The table lists the mean nearest-neighbour distance, density and formation energy of 13 crystals that contain hafnium, all calculated with SevenNet-l3i5+D3(BJ) in SevenNet.

\begin{tabular}{lrrr}
\hline
crystal & mean nearest-neighbour distance (Å) & density (g/cm³) & formation energy (eV/atom) \\
\hline
HfRhSb (half-Heusler) & 2.706 & 10.97 & -0.9503 \\
Zr3HfSe8 (P-4m2) & 2.692 & 6.35 & -1.1118 \\
HfSeS (R3m) & 2.590 & 7.03 & -1.3854 \\
HfSnSeS3 (P3m1) & 2.581 & 5.71 & -1.0270 \\
RbHf2AlS6 (P4/mmm) & 2.500 & 4.42 & -1.3417 \\
Hf3TiS8 (P2/m) & 2.488 & 5.59 & -1.6196 \\
RbHf2AlS5O (Amm2) & 2.296 & 4.75 & -1.6373 \\
Ba2ZrHfO6 (I4/m) & 2.265 & 7.14 & -3.4006 \\
Sr2HfPbO6 (P4/mmm) & 2.240 & 7.43 & -2.5858 \\
Sr2HfTiO6 (Pmm2) & 2.101 & 6.29 & -3.3337 \\
Zr3HfO8 (C2/m) & 2.100 & 6.18 & -3.3960 \\
HfO2 (Pca2\_1) & 2.067 & 10.50 & -3.6067 \\
ZrHfTi2O8 (C222) & 1.991 & 5.28 & -3.2381 \\
\hline
\end{tabular}

Of the crystals in the table, HfRhSb had the highest formation energy, at -0.9503 eV/atom, and HfO2 the lowest, at -3.6067 eV/atom. Crystals with a higher formation energy mostly had a larger mean nearest-neighbour distance as well. ZrHfTi2O8 and Ba2ZrHfO6 went against this. With a formation energy of -3.2381 eV/atom, ZrHfTi2O8 exceeded Ba2ZrHfO6, at -3.4006 eV/atom, yet the mean nearest-neighbour distance of ZrHfTi2O8 was 1.991 Å and thus smaller than the 2.265 Å of Ba2ZrHfO6. Splitting the table into the 7 crystals that contain oxygen and the rest gave mean formation energies of -3.0283 eV/atom and -1.2393 eV/atom.